The mean nearest-neighbour distance and density in the following table are calculated values. They were obtained with PET-OMAD-S in UPET for 14 crystals that contain zirconium. Keep in mind that the mean atomic mass is given by the formula. It is not an output of the calculations.

| crystal | mean nearest-neighbour distance (Å) | density (g/cm³) | mean atomic mass (u) |
|---|---|---|---|
| ZrPd3 (Cu3Au type) | 2.81 | 10.9 | 103 |
| Zr2TlC (P6_3/mmc) | 2.50 | 9.2 | 100 |
| ZrTaSi2 (Amm2) | 2.63 | 8.3 | 82 |
| Ba4Zr3HfS12 (P-1) | 2.64 | 4.7 | 69 |
| Zr4HfN5 (Immm) | 2.26 | 8.7 | 61 |
| Zr5HfN6 (P-6m2) | 2.26 | 8.5 | 60 |
| ZrTi2PbS6 (P4/mmm) | 2.50 | 5.0 | 59 |
| Ba2ZrSnO6 (Fm-3m) | 2.24 | 6.7 | 58 |
| ZrHfO4 (I-4m2) | 2.05 | 6.6 | 56 |
| Zr4AlN3 (P6_3/mmc) | 2.35 | 6.5 | 54 |
| ZrTa3Si4C8 (I-4m2) | 1.96 | 7.0 | 53 |
| Zr2TiN3 (P2/m) | 2.19 | 6.8 | 45 |
| Zr2HfTiO8 (P-42m) | 1.98 | 7.0 | 45 |
| ZrTiN2 (P-6m2) | 2.17 | 6.6 | 42 |

With 2.81 Å, the mean nearest-neighbour distance of ZrPd3 is the largest in this table. The mean nearest-neighbour distance of ZrTa3Si4C8, 1.96 Å, is the smallest. Crystals with a higher mean atomic mass tend to have a larger mean nearest-neighbour distance as well. One exception is ZrTa3Si4C8, whose mean atomic mass of 53 u is higher than the 42 u of ZrTiN2, whilst its mean nearest-neighbour distance, 1.96 Å, is smaller than 2.17 Å.